**Maximum atomic spin moment and gap between filled and empty levels for a set of point defects in crystals that contain fluorine**

I calculated the maximum atomic spin moment and gap between filled and empty levels of 6 point defects in crystals that contain fluorine with revPBE in SIESTA 5.4.2, and the results are in the table below. The relaxation of the structures was done separately, with PBE, before these calculations.

\begin{tabular}{lrrrr}
\hline
crystal & crystal structure & defect & max. spin moment of an atom (μB) & gap between filled and empty levels (eV) \\
\hline
CaSnF6 & R-3 & Ga-doped, cell of 32 atoms & 0.16 & 0.0 \\
KBe2BO3F2 & R32 & Si-doped, cell of 36 atoms & 0.58 & 2.1 \\
KAuF4 & I4/mcm & Se-doped, cell of 24 atoms & 0.77 & 0.3 \\
BaIF & P4/nmm & S-doped, cell of 24 atoms & 0.83 & 0.6 \\
MnZnF4 & Cmmm & F vacancy (next to 2 Mn and 1 Zn), cell of 23 atoms & 4.64 & 0.7 \\
CaMnF4 & I4/mcm & Ba-doped, cell of 24 atoms & 4.67 & 2.6 \\
\hline
\end{tabular}

The gap between filled and empty levels ranges from 0.0 eV for Ga-doped CaSnF6 to 2.6 eV for Ba-doped CaMnF4. Crystals with a larger maximum atomic spin moment mostly have a larger gap between filled and empty levels as well. S-doped BaIF and Si-doped KBe2BO3F2 go against this. The maximum atomic spin moment of S-doped BaIF is larger (0.83 μB against 0.58 μB), but its gap between filled and empty levels is smaller than that of Si-doped KBe2BO3F2 (0.6 eV against 2.1 eV).